### Crystals that contain platinum: formation energy and mean nearest-neighbour distance

The table covers 16 crystals that contain platinum. Its columns give the formation energy and mean nearest-neighbour distance, as calculated with PBE in VASP.

```
crystal      structure  formation energy (eV/atom)  mean nearest-neighbour distance (Å)
La2Pt2SiGe        Pmm2                     −1.1300                                2.717
Hf3Pt2Si3         Cmcm                     −0.9988                                2.530
Zr4PtSi3            Pm                     −0.9295                                2.633
Rb3PtO2       P4_2/mnm                     −0.9270                                2.412
Ti2AlPt2P          R3m                     −0.8882                                2.550
KYPt2As2          Pmm2                     −0.7426                                2.695
Pt2Si            P-62m                     −0.6176                                2.431
TaPt2Si         Pmc2_1                     −0.5898                                2.530
HfPt5            F-43m                     −0.5222                                2.762
TiPtGe2         Pmc2_1                     −0.4495                                2.573
Al8Cu2PtIr        P422                     −0.4395                                2.562
Al2Ni2PtRu        P4mm                     −0.4235                                2.524
Pt3SnPbTeS         R3m                     −0.2988                                2.506
In2AuPtGe2        R-3m                     −0.2238                                2.729
PdPt2Mo3Si3       P3m1                     −0.0163                                2.474
Pd2Pt           I4/mmm                     −0.0136                                2.788
```

Knowing the formation energy of a crystal in this table says little about its mean nearest-neighbour distance. Of the crystals in the table, Pd2Pt has the largest mean nearest-neighbour distance, at 2.788 Å. Rb3PtO2 has the smallest, at 2.412 Å.